# The maximum atomic spin moment, mean nearest-neighbour distance, density of states near the Fermi level and surface energy of films with (100) faces that contain phosphorus as calculated

Using the unnamed code with PBEsol, the maximum atomic spin moment, mean nearest-neighbour distance, density of states near the Fermi level and surface energy were calculated for 6 films with (100) faces that contain phosphorus, and the table below presents them side by side.

\begin{tabular}{lrrrrrr}
\hline
crystal & crystal structure & film & max. spin moment of an atom (μB) & mean nearest-neighbour distance (Å) & DOS within 0.2 eV of the Fermi level (states/eV per atom) & surface energy (J/m²) \\
\hline
CaFe2P2(100) & I4/mmm & 3.8 Å & 1.69 & 2.33 & 0.886 & 1.98 \\
MnP(100) & Pnma & 7.7 Å & 1.97 & 2.26 & 0.863 & 2.93 \\
MnCo2WP2(100) & Pmn2\_1 & 3.5 Å & 2.82 & 2.30 & 0.832 & 2.52 \\
Mn2PtRuP2(100) & Pmn2\_1 & 3.6 Å & 3.58 & 2.38 & 0.738 & 1.91 \\
NaMnP(100) & P4/nmm & 5.6 Å & 2.54 & 2.48 & 0.537 & 1.15 \\
CaCo2P2(100) & I4/mmm & 5.7 Å & 0.00 & 2.28 & 0.508 & 1.61 \\
\hline
\end{tabular}

- Of all the crystals in the table, NaMnP(100) has the largest mean nearest-neighbour distance, at 2.48 Å, whereas MnP(100) has the smallest mean nearest-neighbour distance, at 2.26 Å.
- As a tendency, the crystals whose mean nearest-neighbour distance is larger show a lower surface energy, even if a few do not fit.
- Compare CaFe2P2(100) with CaCo2P2(100): CaFe2P2(100) has the larger mean nearest-neighbour distance, 2.33 Å against 2.28 Å, while its surface energy of 1.98 J/m² is higher than the 1.61 J/m² of CaCo2P2(100).